Computed defect formation energy, outward shift of the neighbours and gap between filled and empty levels for point defects in crystals that contain arsenic

Listed below are 9 point defects in crystals that contain arsenic together with their defect formation energy, outward shift of the neighbours and gap between filled and empty levels. These quantities were computed at the PBEsol level, and VASP was used for all calculations.

```
crystal     crystal structure                                                defect  defect formation energy (eV)  mean outward shift of neighbours (Å)  gap between filled and empty levels (eV)
Ga3AsP2                 P-4m2                    P-on-As antisite, cell of 24 atoms                          -0.2                                  -0.1                                     1.318
Al2GaAsP2                Imm2                    As-on-P antisite, cell of 30 atoms                           0.3                                   0.1                                     1.309
Ga5As4P                   R3m      P-on-As antisite (site 4 of 4), cell of 30 atoms                          -0.2                                  -0.1                                     0.642
AlGaInAs3                P3m1                   Al-on-Ga antisite, cell of 24 atoms                          -0.3                                   0.0                                     0.286
Ga3As2P                  P3m1      P-on-Ga antisite (site 2 of 6), cell of 36 atoms                           2.6                                   0.1                                     0.156
Al2GaAs2P                P3m1                   As-on-Ga antisite, cell of 24 atoms                           2.0                                   0.1                                     0.000
Ga2In3As4P                R3m  As vacancy (next to 3 Ga and 1 In), cell of 29 atoms                           2.9                                  -0.2                                     0.000
Ga2AsP                  P-4m2                          As vacancy, cell of 31 atoms                           3.1                                  -0.3                                     0.000
Al6Sb5As                   Pm            Sb vacancy (site 4 of 5), cell of 23 atoms                           3.1                                  -0.2                                     0.000
```

A tendency for the gap between filled and empty levels to be smaller in crystals whose defect formation energy is higher can be seen in the table. An exception is found for the As-on-P antisite in Al2GaAsP2 and the Al-on-Ga antisite in AlGaInAs3. The defect formation energy of the As-on-P antisite in Al2GaAsP2 is higher (0.3 eV against -0.3 eV), yet its gap between filled and empty levels is larger (1.309 eV against 0.286 eV).